The values below are density and mean nearest-neighbour distance of 13 crystals of four elements, computed with PET-OMat-S+D3(BJ) as implemented in UPET. The mean atomic mass is not a calculated result but follows from the formula.

```
crystal       structure  density (g/cm³)  mean nearest-neighbour distance (Å)  mean atomic mass (u)
InSbTe2Se           R3m            6.514                                2.930                114.15
Sb2As2Te3Se3       C2/m            6.236                                2.756                101.31
GaInTeS           P-6m2            5.099                                2.620                 86.05
WMoTe2Se2          Imm2            8.619                                2.593                115.49
Ga6TeSe3S2         P321            4.784                                2.436                 70.58
ZnCd2SeS2          Imm2            4.947                                2.422                 72.22
Na6AsPS8            P-4            2.524                                2.386                 31.27
Cu2WSe2S2            P2            5.810                                2.294                 76.14
Cu2WSe2S2          Fmm2            5.912                                2.293                 76.14
YSc2InN4           Pmm2            5.849                                2.265                 43.71
ScSn2BiO6          Imm2            6.500                                2.081                 58.73
Rb2IBrO6            R3m            4.229                                2.018                 47.37
Al2GaInN4          P3m1            5.124                                1.930                 36.82
```

Where the mean atomic mass is higher, the mean nearest-neighbour distance is usually larger too. The tendency does not hold for ScSn2BiO6 and Na6AsPS8. With 58.73 u against 31.27 u, ScSn2BiO6 leads in mean atomic mass, while its mean nearest-neighbour distance of 2.081 Å is smaller than the 2.386 Å of Na6AsPS8.